**Volume per atom, formation energy and maximum atomic spin moment of crystals that contain oxygen**

Table entries give the volume per atom, formation energy and maximum atomic spin moment for 7 crystals that contain oxygen. These values come from PBE calculations carried out in VASP. Unlike the other columns, the mean atomic mass comes from the formula alone.

```
crystal     structure  volume per atom (Å³)  mean atomic mass (u)  formation energy (eV/atom)  max. spin moment of an atom (μB)
Ni2SiO4        spinel                  9.57                 29.92                       -1.53                               1.6
Sc2AlFeO6       Fm-3m                  9.78                 26.87                       -2.34                               0.9
TiFe2RuO6          R3                 10.46                 35.66                       -1.63                               3.6
La3TiAl2O9     P4/mmm                 11.55                 44.17                       -3.25                               0.5
GaInCu2O5    P6_3/mmc                 12.09                 43.51                       -1.10                               0.6
BaSrZrRuO6       Pmmm                 13.76                 51.32                       -2.55                               1.4
CrPbO2         P4/mmm                 14.48                 72.80                       -1.20                               3.0
```

The volume per atom ranges from 9.57 Å³ for Ni2SiO4 to 14.48 Å³ for CrPbO2. In general, the volume per atom rises with the mean atomic mass, though not in every case. The tendency does not hold for Ni2SiO4 and Sc2AlFeO6. Of the two, Ni2SiO4 has the higher mean atomic mass, at 29.92 u compared with 26.87 u. Its volume per atom, however, is smaller: 9.57 Å³ compared with 9.78 Å³.